Calculated electron affinity, ionisation energy and band gap across films with (11-20) faces

For 6 films with (11-20) faces, we calculated electron affinity, ionisation energy and band gap with PBEsol+D3 as implemented in SIESTA, and the results are collected below. The crystal structures had been relaxed beforehand, using r2SCAN.

```
crystal,crystal structure,film,electron affinity (eV),ionisation energy (eV),band gap (eV)
Mg2Cd3Te5(11-20),R3m,9.2 Å,3.6,5.55,1.9
Zn3Hg2SeS4(11-20),R3m,5.9 Å,4.0,5.99,2.0
In2AsP(11-20),R3m,4.2 Å,3.5,5.26,1.8
GaInAs2(11-20),R3m,8.3 Å,3.8,4.93,1.2
MgCdAsCl(11-20),P3m1,6.6 Å,4.3,5.01,0.7
KBrO3(11-20),R3m,11.8 Å,2.4,6.42,4.0
```

At one end of the band gap range we find KBrO3(11-20) with 4.0 eV, and at the other end MgCdAsCl(11-20) with 0.7 eV. If you compare crystals two at a time, the one with the higher ionisation energy mostly also has the larger band gap. The tendency does not hold for MgCdAsCl(11-20) and GaInAs2(11-20). The ionisation energy is 5.01 eV for MgCdAsCl(11-20) and 4.93 eV for GaInAs2(11-20), while the band gap is 0.7 eV and 1.2 eV respectively, so the band gap of MgCdAsCl(11-20) is smaller.